We calculated the minimum direct gap, volume per atom and density of 17 crystals of space group R3m with PBE+D3(BJ), using Quantum ESPRESSO 7.5, and the results are listed below. The mean atomic mass column is not computed by the method. It is fixed by the formula of each crystal.

<table>
<tr><th>crystal</th><th>minimum direct gap (eV)</th><th>mean atomic mass (u)</th><th>volume per atom (Å³)</th><th>density (g/cm³)</th></tr>
<tr><td>AlBSbP</td><td>1.5</td><td>47.63</td><td>19.207</td><td>4.118</td></tr>
<tr><td>AlInSbP</td><td>0.2</td><td>73.63</td><td>27.149</td><td>4.504</td></tr>
<tr><td>InSb3Se3S3</td><td>0.2</td><td>81.32</td><td>24.562</td><td>5.498</td></tr>
<tr><td>HgPbTeSe</td><td>0.4</td><td>153.59</td><td>37.988</td><td>6.714</td></tr>
<tr><td>Bi2Sb2Te3Se3</td><td>0.2</td><td>128.12</td><td>29.657</td><td>7.173</td></tr>
<tr><td>Al2O3</td><td>4.1</td><td>20.39</td><td>9.177</td><td>3.690</td></tr>
<tr><td>Al4TeSeS2</td><td>1.1</td><td>47.33</td><td>24.249</td><td>3.241</td></tr>
<tr><td>GaInO2</td><td>0.3</td><td>54.14</td><td>15.025</td><td>5.983</td></tr>
<tr><td>RbIO3</td><td>2.6</td><td>52.07</td><td>18.685</td><td>4.628</td></tr>
<tr><td>RbNaCl2O8</td><td>4.5</td><td>25.61</td><td>17.916</td><td>2.374</td></tr>
<tr><td>NaAsNF</td><td>2.1</td><td>32.73</td><td>12.964</td><td>4.192</td></tr>
<tr><td>CdZnS2</td><td>1.3</td><td>60.48</td><td>22.063</td><td>4.552</td></tr>
<tr><td>MgHgTeSe</td><td>0.3</td><td>107.87</td><td>30.526</td><td>5.868</td></tr>
<tr><td>Ga4TeSeS2</td><td>0.4</td><td>68.70</td><td>24.049</td><td>4.743</td></tr>
<tr><td>ZnCdSe2</td><td>0.7</td><td>83.93</td><td>25.388</td><td>5.490</td></tr>
<tr><td>Al4SbAs3</td><td>0.8</td><td>56.81</td><td>24.272</td><td>3.886</td></tr>
<tr><td>RbNaBr2O8</td><td>2.2</td><td>33.02</td><td>21.272</td><td>2.578</td></tr>
</table>

The 3 crystals that contain rubidium have a mean minimum direct gap of 3.1 eV. For the others the mean is 1.0 eV. Crystals with a larger minimum direct gap tend to have a lower mean atomic mass, though not in every case. Not every pair follows this. For HgPbTeSe the minimum direct gap is 0.4 eV and the mean atomic mass is 153.59 u. For AlInSbP they are 0.2 eV and 73.63 u. So the larger minimum direct gap here comes with the higher mean atomic mass.